This entry gives the calculated band gap on the k-point mesh and net spin moment per atom for 8 crystals that contain oxygen, obtained with r2SCAN in VASP 6.6.1. The geometries rest on a prior relaxation with PBE+U, a different method from the one used for the values. Gaps under 0.1 eV are given as zero. Unlike the other columns, the mean atomic mass follows directly from the formula, not from the calculations.

| crystal | mean atomic mass (u) | gap on the k-point mesh (eV) | net moment per atom (μB) |
|---|---|---|---|
| Na2CoMo2O8 (P-1) | 32.7 | 1.5 | 0.00 |
| Ca4Cr2O7 (Cmce) | 28.9 | 1.1 | 0.00 |
| Y4TiFe2O10 (I4/mmm) | 39.7 | 0.0 | 0.00 |
| Ni6BiPO12 (F-43m) | 39.2 | 0.0 | 0.50 |
| NaMnMo2O8 (C2/c) | 33.2 | 0.4 | 0.33 |
| Ba3V3B2O12 (P-62m) | 38.9 | 0.0 | 0.15 |
| Mg3MnCr8O16 (Cm) | 28.6 | 2.3 | 0.18 |
| Fe2Co3O5 (C2/m) | 36.8 | 0.0 | 1.70 |

The band gap on the k-point mesh and the mean atomic mass mostly run in opposite directions: a larger band gap on the k-point mesh usually comes with a lower mean atomic mass. Na2CoMo2O8 runs against this trend. Its band gap on the k-point mesh is larger than that of Ca4Cr2O7 (1.5 eV against 1.1 eV), yet its mean atomic mass is higher (32.7 u against 28.9 u).